### Results for films with (11-20) faces: ionisation energy, electron affinity and band gap

This table holds the calculated ionisation energy, electron affinity and band gap of 16 films with (11-20) faces. The calculations were done in GPAW at the PBEsol+D3 level. For the geometry, we used structures that had already been relaxed with PBE.

```
crystal              crystal structure                     film  ionisation energy (eV)  electron affinity (eV)  band gap (eV)
AlIn2AsP2(11-20)                  P3m1                    8.3 Å                     5.3                    3.89           1.39
GaInAs2(11-20)                     R3m                    8.4 Å                     5.0                    4.08           0.93
Ga2AsN(11-20)                      R3m                    7.3 Å                     4.9                    4.40           0.50
CdHgSeS(11-20)                     R3m                    8.6 Å                     5.7                    4.71           1.00
LiAlO2(11-20)                     R-3m                   12.7 Å                     5.9                    2.28           3.61
AlGaInAs3(11-20)                  P3m1                    8.3 Å                     5.1                    3.98           1.15
InCuO2(11-20)                     R-3m                   10.1 Å                     4.7                    4.50           0.20
GaInSbAs(11-20)                    R3m                    4.4 Å                     5.0                    3.64           1.34
Ca2HN(11-20)                     P-3m1                    7.0 Å                     2.4                    1.54           0.86
MgSiN2(11-20)                     P3m1                    9.3 Å                     4.8                    3.06           1.71
Al5Ga5Sb4As6(11-20)                  –  10 Å, Sb at the surface                     4.7                    4.32           0.34
Ga2PN(11-20)                      P3m1                    7.1 Å                     5.4                    4.37           1.03
MgZnCdTe3(11-20)                  P3m1                    4.5 Å                     5.6                    3.14           2.48
GaAlAs2(11-20)                       –  10 Å, As at the surface                     5.2                    4.40           0.78
Al2PN(11-20)                      P3m1                    8.7 Å                     5.0                    3.96           1.03
LiO(11-20)                    P6_3/mmc                    7.9 Å                     4.5                    2.69           1.83
```

Looking at the electron affinity column, the values range from 1.54 eV for Ca2HN(11-20) up to 4.71 eV for CdHgSeS(11-20). On the whole, a larger band gap tends to come with a smaller electron affinity. AlIn2AsP2(11-20) and Ca2HN(11-20) go against this tendency. With a band gap of 1.39 eV, AlIn2AsP2(11-20) is above Ca2HN(11-20) (0.86 eV), while the electron affinity of AlIn2AsP2(11-20), 3.89 eV, is larger than that of Ca2HN(11-20), 1.54 eV. Among the entries, 7 crystals contain gallium. Their electron affinity averages 4.17 eV, and that of the other crystals 3.31 eV.